## Table of density, band gap and lattice parameter a, crystals of space group P4/mmm that contain oxygen

Below are density, band gap and lattice parameter a of 7 crystals of space group P4/mmm that contain oxygen. The values come from BLYP calculations run in VASP 6.6.1. The mean atomic mass column comes from the chemical formula, not from the calculations.

```
crystal    density (g/cm³)  band gap (eV)  mean atomic mass (u)   a (Å)
TiGe2SnO6             5.23            1.6                  40.8  5.6660
BaSrZr2O6             5.47            3.2                  50.3  4.2424
TiSnPb2O6             8.18            2.0                  67.7  5.7771
SrCaZr2O6             4.58            3.3                  40.6  4.1916
SrZr2PbO6             6.34            3.0                  57.3  4.2180
Sr2TiSnO6             5.40            2.3                  43.8  5.7417
Ba2TiSnO6             6.20            1.8                  53.7  5.8700
```

A larger lattice parameter a generally goes with a smaller band gap, though not in every case. The tendency does not hold for TiSnPb2O6 and TiGe2SnO6. Despite a larger lattice parameter a (5.7771 Å against 5.6660 Å), TiSnPb2O6 has a larger band gap, 2.0 eV against 1.6 eV. Averaged over the 3 crystals that contain zirconium, band gap is 3.2 eV. Over the remaining crystals it is 1.9 eV.